### How crystals that contain gallium differ in formation energies

For 17 crystals that contain gallium, the formation energies shown below come from calculations with PET-OMat-S, run in UPET. The mean atomic mass is not a result of the calculations. It follows directly from the chemical formula.

| crystal | structure | formation energy (eV/atom) | mean atomic mass (u) |
|---|---|---|---|
| AlGa2In3N6 | C2/m | -0.01 | 50 |
| GaCuTe2 | R-3m | -0.09 | 97 |
| GaIn4Sb3As2 | R3m | -0.12 | 104 |
| Al2Ga2InSb5 | R3m | -0.12 | 92 |
| AlGa2InSb4 | P1 | -0.13 | 96 |
| GaInSbAs | Pmc2_1 | -0.16 | 95 |
| AlGa2As3 | Cc | -0.38 | 65 |
| SrGaSiH | P3m1 | -0.42 | 47 |
| LaLuCrGa6 | F-43m | -0.42 | 87 |
| AlGaRu2 | Heusler | -0.44 | 75 |
| MnGa2Se4 | I-42m | -0.56 | 73 |
| Ga2CdS4 | I-4 | -0.69 | 54 |
| AlGa2N3 | Cm | -0.82 | 35 |
| GaAlN2 | Pmc2_1 | -0.99 | 31 |
| YAl3Ga2N6 | P3m1 | -1.04 | 33 |
| YScGaN3 | Imm2 | -1.16 | 41 |
| Sc7GaN8 | R-3m | -1.72 | 31 |

AlGa2In3N6 tops the list for formation energy with -0.01 eV/atom, while Sc7GaN8 comes last with -1.72 eV/atom. As a rule, formation energy and mean atomic mass rise together in this table.

AlGa2In3N6 and GaInSbAs go against this tendency. AlGa2In3N6 has the higher formation energy (-0.01 eV/atom against -0.16 eV/atom), yet its mean atomic mass is lower than that of GaInSbAs: 50 u compared with 95 u. The comparison of SrGaSiH with MnGa2Se4 runs against the trend as well. Although SrGaSiH has the higher formation energy (-0.42 eV/atom versus -0.56 eV/atom), the mean atomic mass of SrGaSiH, at 47 u, is lower than the 73 u found for MnGa2Se4. Split the table in two. The 6 crystals that contain nitrogen average -0.96 eV/atom in formation energy, the remainder -0.32 eV/atom. Some of these crystals exist only on paper, and calculations of this kind cannot show which of them can be made.